**Mean nearest-neighbour distance and work function across a set of films with (100) faces that contain tellurium**

In GPAW, with PBEsol, the mean nearest-neighbour distance and work function were calculated for 9 films with (100) faces that contain tellurium, and the table reports the results.

| crystal | crystal structure | film | mean nearest-neighbour distance (Å) | work function (eV) |
|---|---|---|---|---|
| GePbTe2(100) | – | 12 Å, Pb at the surface | 2.952 | 5.3 |
| CdGeTe2(100) | – | 12 Å, Cd at the surface | 2.873 | 4.7 |
| TaTe4(100) | P4/mcc | 13.0 Å | 2.870 | 4.8 |
| ZrMoTe8(100) | P422 | 19.4 Å | 2.832 | 4.9 |
| CuTe2I(100) | P2_1/c | 7.9 Å | 2.525 | 4.8 |
| Cu2GeTe3(100) | Imm2 | 6.4 Å | 2.512 | 5.1 |
| Fe2TeSe(100) | Pmmn | 3.9 Å | 2.390 | 4.5 |
| Y2TeO2(100) | I4/mmm | 9.7 Å | 2.374 | 3.4 |
| Mn3P2Te(100) | – | 8 Å, Te at the surface | 2.337 | 4.5 |

The largest work function in the table belongs to GePbTe2(100) (5.3 eV), the smallest to Y2TeO2(100) (3.4 eV). The work function and the mean nearest-neighbour distance tend to rise together: crystals with a larger work function mostly show a larger mean nearest-neighbour distance.

An exception is Cu2GeTe3(100) against CdGeTe2(100): Cu2GeTe3(100) has the larger work function of the two (5.1 eV against 4.7 eV), yet its mean nearest-neighbour distance of 2.512 Å is smaller than that of CdGeTe2(100) (2.873 Å). The 3 crystals that contain germanium have a mean work function of 5.0 eV, the others one of 4.5 eV.